The table below lists the density, mean nearest-neighbour distance and formation energy of 14 crystals of space group P4/mmm, which I calculated with SevenNet-l3i5 in SevenNet. The mean atomic mass in the table is not a result of the calculations. It follows directly from the formula.

\begin{tabular}{lrrrr}
\hline
crystal & mean atomic mass (u) & density (g/cm³) & mean nearest-neighbour distance (Å) & formation energy (eV/atom) \\
\hline
CuW & 123.69 & 14.6 & 2.71 & 0.45 \\
Ta2MnFe & 118.17 & 14.0 & 2.62 & -0.24 \\
AuBi & 202.97 & 13.8 & 3.18 & 0.06 \\
Co7W & 74.55 & 10.8 & 2.51 & -0.04 \\
ZnCdCu2O4 & 46.11 & 7.1 & 2.19 & -0.68 \\
Ba2ZrHfO6 & 64.04 & 7.0 & 2.28 & -3.31 \\
TiNbN2 & 42.20 & 6.8 & 2.17 & -1.34 \\
Sr2HfSnO6 & 56.84 & 6.7 & 2.23 & -2.78 \\
BaMnCu2 & 79.84 & 6.7 & 2.67 & 0.29 \\
ZrVC2 & 41.55 & 6.1 & 2.23 & -0.38 \\
Zr3GeO8 & 39.52 & 6.0 & 2.19 & -2.68 \\
Sr3Zr2HfO9 & 51.19 & 5.8 & 2.25 & -3.25 \\
NaAgSe & 69.94 & 4.8 & 2.85 & -0.56 \\
CaRuSO2 & 41.04 & 4.6 & 2.21 & -1.26 \\
\hline
\end{tabular}

Where the mean atomic mass is higher, the density is mostly higher as well. Compare NaAgSe and TiNbN2. The mean atomic mass is 69.94 u for NaAgSe and 42.20 u for TiNbN2, the density 4.8 g/cm³ and 6.8 g/cm³. Here the crystal with the higher mean atomic mass has the lower density, contrary to the trend. Why is NaAgSe the less dense one despite its heavier atoms? Its volume per atom of 24.27 Å³ exceeds the 10.37 Å³ of TiNbN2, and that outweighs the extra mass. If I average the density over the 6 crystals that contain oxygen, I get 6.2 g/cm³. For the rest the mean is 9.7 g/cm³. At one end of the range in density stands CuW with 14.6 g/cm³, at the other CaRuSO2 with 4.6 g/cm³.

Keep in mind that some of these crystals exist only on paper, and calculations like these do not show which of them can be made.